Using OFR2 in VASP, density of states near the Fermi level and net spin moment per atom were calculated for 10 crystals of space group P4/mmm, and the table gives the results. All structures come from an earlier relaxation with r2SCAN, a different method. Only the formula is needed for the mean atomic mass, so this column is not a calculated result.

```
crystal    DOS within 0.2 eV of the Fermi level (states/eV per atom)  net moment per atom (μB)  mean atomic mass (u)
TaFePb2O6                                                       0.25                       0.4                 74.72
TaRuPb2O6                                                       0.25                       0.1                 79.24
Ba2TiRuO6                                                       0.34                       0.1                 51.96
AlCo5Si4                                                        0.38                       0.4                 43.40
CaYFe2O5                                                        0.39                       0.8                 35.63
SrYFe2O5                                                        0.42                       0.8                 40.91
BaYFe2O5                                                        0.43                       0.9                 46.44
Mn5AlSi4                                                        0.49                       0.6                 41.40
Ca2Cr2O5                                                        0.51                       0.7                 29.35
Cr5AlSi4                                                        0.66                       1.0                 39.93
```

A tendency is clear: where the net spin moment per atom is larger, the density of states near the Fermi level is mostly higher too. Against the trend, the density of states near the Fermi level of CaYFe2O5 (0.39 states/eV per atom) is lower than that of Mn5AlSi4 (0.49 states/eV per atom), even though the net spin moment per atom of CaYFe2O5 is larger, 0.8 μB against 0.6 μB. In BaYFe2O5 versus Ca2Cr2O5 the tendency breaks down too. Although BaYFe2O5 has the larger net spin moment per atom, at 0.9 μB against 0.7 μB, the density of states near the Fermi level of BaYFe2O5 (0.43 states/eV per atom) is lower than that of Ca2Cr2O5 (0.51 states/eV per atom). Taking the 3 crystals that contain yttrium as one group, their mean net spin moment per atom is 0.8 μB, against 0.5 μB for the rest.